Crystals of space group Cm: calculated mean nearest-neighbour distance and Young's modulus

The following table summarizes the mean nearest-neighbour distance and Young's modulus of 9 crystals of space group Cm, as calculated with the unnamed code at the PBEsol level. The mean atomic mass is included for reference and is derived from the chemical formula rather than from the calculations.

| crystal | mean nearest-neighbour distance (Å) | mean atomic mass (u) | Young's modulus (GPa) |
|---|---|---|---|
| Hg2SeS | 2.574 | 128.05 | 39.9 |
| ZnCd3HgTe5 | 2.738 | 124.12 | 41.8 |
| CaMg2ZnCd2Se6 | 2.556 | 71.06 | 31.6 |
| Cu2HgSiSeS3 | 2.250 | 66.36 | 77.1 |
| CaMg2ZnCd2S6 | 2.435 | 47.60 | 39.2 |
| AlB2SbAsP | 2.139 | 46.04 | 171.3 |
| CaMg2ZnCd2O6 | 2.023 | 39.57 | 75.8 |
| Y2ScAlN4 | 2.141 | 38.22 | 256.0 |
| Si3SnC2 | 1.855 | 37.83 | 189.1 |

- Crystals with a higher mean atomic mass tend to have a lower Young's modulus.
- This tendency does not hold for Hg2SeS and CaMg2ZnCd2Se6. Although Hg2SeS has the higher mean atomic mass of the two (128.05 u against 71.06 u), its Young's modulus, 39.9 GPa, is higher than that of CaMg2ZnCd2Se6, 31.6 GPa.
- In the series CaMg2ZnCd2O6 75.8 GPa, CaMg2ZnCd2S6 39.2 GPa, CaMg2ZnCd2Se6 31.6 GPa, only one element changes, moving down a group of the periodic table, and the Young's modulus decreases at each step.